Formation energy, mean nearest-neighbour distance and density of states near the Fermi level of crystals that contain nitrogen

The formation energy, mean nearest-neighbour distance and density of states near the Fermi level shown below were not measured but calculated, with rev-vdW-DF2 in CP2K 2026.2, for 18 crystals that contain nitrogen. The values of mean atomic mass are not outcomes of the calculations but follow from the formula of each crystal.

| crystal | formation energy (eV/atom) | mean atomic mass (u) | mean nearest-neighbour distance (Å) | DOS within 0.2 eV of the Fermi level (states/eV per atom) |
|---|---|---|---|---|
| Al2BAsN2 (I-4m2) | -0.4804 | 28.0 | 1.9185 | 0.3 |
| Al2B2SbN3 (P-6m2) | 1.9152 | 29.9 | 2.1771 | 0.5 |
| TiNbN2 (I4_1/amd) | -1.5936 | 42.2 | 2.1301 | 0.5 |
| CaRuN2 (R3m) | -0.1661 | 42.3 | 1.9844 | 0.4 |
| ZrNbCN (P4/mmm) | -1.1578 | 52.5 | 2.2583 | 0.4 |
| ZrN (rock salt) | -1.9621 | 52.6 | 2.2982 | 0.3 |
| ZrN (NiAs type) | -1.6379 | 52.6 | 2.3347 | 0.3 |
| Zr4NbN5 (R-3m) | -1.8434 | 52.8 | 2.2749 | 0.3 |
| Zr2VWN4 (Cm) | -1.1899 | 59.2 | 2.1641 | 0.4 |
| Ba2VSbN4 (P4mm) | -0.5563 | 62.9 | 2.1885 | 0.2 |
| LaZrN2 (R-3m) | -1.7764 | 64.5 | 2.3790 | 0.3 |
| Mo2N (R-3m) | -0.3869 | 68.6 | 2.1565 | 0.6 |
| Ba2VBiN4 (P4mm) | -0.5263 | 73.8 | 2.2323 | 0.2 |
| HfNbCN (P3m1) | -1.2846 | 74.4 | 2.2308 | 0.2 |
| Ta2VCN2 (Amm2) | -1.0649 | 75.5 | 2.0081 | 0.2 |
| RuPbN2 (R3m) | 0.5448 | 84.1 | 2.0223 | 0.7 |
| Ta2WCN2 (Amm2) | -0.9672 | 97.6 | 2.0599 | 0.1 |
| WN (I4/mmm) | -0.3184 | 98.9 | 2.0825 | 0.4 |

Of all the crystals listed, LaZrN2 has the largest mean nearest-neighbour distance (2.3790 Å) and Al2BAsN2 the smallest (1.9185 Å). As a rule of thumb for this table, a higher formation energy mostly comes with a smaller mean nearest-neighbour distance, even if not every pair of crystals follows it. The comparison of Al2B2SbN3 with Ta2VCN2 goes against the trend. Although Al2B2SbN3 has the higher formation energy of the two, 1.9152 eV/atom rather than -1.0649 eV/atom, its mean nearest-neighbour distance is larger: 2.1771 Å against 2.0081 Å. A second exception comes from Ba2VBiN4 and TiNbN2. Of the two, Ba2VBiN4 has the higher formation energy, -0.5263 eV/atom against -1.5936 eV/atom, yet its mean nearest-neighbour distance of 2.2323 Å is larger than the 2.1301 Å of TiNbN2. Calculations like these cannot tell us whether every one of these crystals can actually be made, and some of them exist only on paper.